# Lattice parameter a and formation energy of crystals of space group Im-3m that contain platinum

The table below lists the lattice parameter a and formation energy of 7 crystals of space group Im-3m that contain platinum, calculated with PBE in VASP. The mean atomic mass needs no calculation, since it follows from the formula alone.

| crystal | mean atomic mass (u) | a (Å) | formation energy (eV/atom) |
|---|---|---|---|
| Al12Cu3Pt | 44 | 7.86 | -0.16 |
| Al12CuPt3 | 61 | 7.86 | -0.36 |
| Hf4Pt7Ge6 | 148 | 8.34 | -0.63 |
| Y4Ga6CoPt6 | 118 | 8.48 | -0.92 |
| Y6Al4Ni12Pt | 67 | 9.03 | -0.61 |
| Y6Ni12Au4Pt | 97 | 9.14 | -0.49 |
| Pr6Fe4Pt13 | 157 | 9.70 | -0.76 |

On the whole, the lattice parameter a is larger where the mean atomic mass is higher. Hf4Pt7Ge6 and Y6Al4Ni12Pt go against this tendency. The mean atomic mass is higher for Hf4Pt7Ge6 (148 u) than for Y6Al4Ni12Pt (67 u), whereas the lattice parameter a of Hf4Pt7Ge6, 8.34 Å, is smaller than that of Y6Al4Ni12Pt, 9.03 Å.